Crystals of space group P6_3mc and their calculated maximum zone-centre phonon frequency without LO shift, mean nearest-neighbour distance and Poisson's ratio

The table below collects the maximum zone-centre phonon frequency without LO shift, mean nearest-neighbour distance and Poisson's ratio of 8 crystals of space group P6_3mc, all of which were calculated at the PET-OMat-S level with UPET 0.3.1.

```
crystal  max. phonon at Γ, no LO shift (cm⁻¹)  mean nearest-neighbour distance (Å)  Poisson's ratio
ZnHgSe2                                212.81                                2.547            0.322
TaNiGe                                 257.83                                2.488            0.294
ScGaAu                                 241.62                                2.705            0.315
TiSiC2                                 779.58                                1.930            0.306
VGaC2                                  837.80                                1.927            0.355
GePb3C2                                450.12                                2.409            0.332
TaSiC2                                 722.34                                1.968            0.311
TaGaC2                                 777.06                                2.043            0.327
```

At one end of the range of mean nearest-neighbour distances stands ScGaAu with 2.705 Å, at the other VGaC2 with 1.927 Å. In most of these crystals a larger mean nearest-neighbour distance is matched by a lower maximum zone-centre phonon frequency without LO shift, although this holds as a tendency rather than a rule. One departure from the trend concerns ScGaAu and ZnHgSe2. Although the mean nearest-neighbour distance of ScGaAu is larger, at 2.705 Å compared with 2.547 Å, its maximum zone-centre phonon frequency without LO shift is higher, 241.62 cm⁻¹ against 212.81 cm⁻¹.